**Crystals that contain bismuth: volume per atom, density of states near the Fermi level, density and formation energy**

For 9 crystals that contain bismuth I ran PBE+D3 calculations in CP2K. The table shows the resulting volume per atom, density of states near the Fermi level, density and formation energy.

```
crystal     structure  volume per atom (Å³)  DOS within 0.2 eV of the Fermi level (states/eV per atom)  density (g/cm³)  formation energy (eV/atom)
BiTe      zinc blende                  46.4                                                        0.8             6.02                       0.227
Cu3BiP          P-6m2                  19.9                                                        0.6             7.19                       0.324
Bi3Se4           R-3m                  29.3                                                        0.4             7.65                      -0.327
Zn4Bi2S        P4/mmm                  24.6                                                        0.4             6.85                       0.202
Lu2BiP           R-3m                  24.6                                                        0.3             9.95                      -1.185
AlInBiP          P3m1                  28.8                                                        0.3             5.50                      -0.024
CuBiS2           Amm2                  20.1                                                        0.2             6.94                      -0.197
Lu2BiSb          R-3m                  28.8                                                        0.2             9.81                      -0.934
Ca2ZnBi2         Ibam                  30.1                                                        0.1             6.23                      -0.646
```

Of all the entries, BiTe comes out with the highest density of states near the Fermi level (0.8 states/eV per atom), while the lowest density of states near the Fermi level belongs to Ca2ZnBi2 (0.1 states/eV per atom). The density of states near the Fermi level and the formation energy follow each other fairly well: a higher density of states near the Fermi level mostly means a higher formation energy, with some exceptions. I'd point to Bi3Se4 and AlInBiP as one exception. The density of states near the Fermi level is 0.4 states/eV per atom for Bi3Se4 and 0.3 states/eV per atom for AlInBiP, while the formation energy is -0.327 eV/atom for Bi3Se4 and -0.024 eV/atom for AlInBiP, so the formation energy of Bi3Se4 is lower despite its higher density of states near the Fermi level.